For 7 point defects in crystals that contain cobalt, density of states near the Fermi level and maximum atomic spin moment were calculated with WC in FLEUR and are tabulated below. Relaxation of the structures was done earlier with PBE.

| crystal | crystal structure | defect | DOS within 0.4 eV of the Fermi level (states/eV per atom) | max. spin moment of an atom (μB) |
|---|---|---|---|---|
| Co2Rh | P-6m2 | 12.5% Au | 1.15 | 1.9 |
| Mn2FeCo3Ni6 | Pmm2 | 16.7% Li | 1.12 | 3.1 |
| Co3Cu3Pt2 | P-4m2 | 25% Ir | 1.06 | 1.9 |
| Co3Cu | P-6m2 | 16.7% Ni | 1.03 | 1.7 |
| Fe2Co3Ni3 | Pmmm | 16.7% Mn | 1.02 | 2.9 |
| Ti3CoRuMo | P4mm | 16.7% Ta, +0.5% biaxial strain in the (001) plane | 0.75 | 0.3 |
| FeCoSi | P-3m1 | 25% Ga, −1.2% biaxial strain in the (0001) plane | 0.66 | 2.7 |

In this set, the maximum atomic spin moment does not follow the density of states near the Fermi level in any clear way. Values of density of states near the Fermi level run from 0.66 states/eV per atom (FeCoSi with 25% Ga) up to 1.15 states/eV per atom (Co2Rh with 12.5% Au). With almost equal densities of states near the Fermi level of 1.03 states/eV per atom and 1.02 states/eV per atom, Co3Cu with 16.7% Ni and Fe2Co3Ni3 with 16.7% Mn still differ clearly in maximum atomic spin moment: 1.7 μB against 2.9 μB.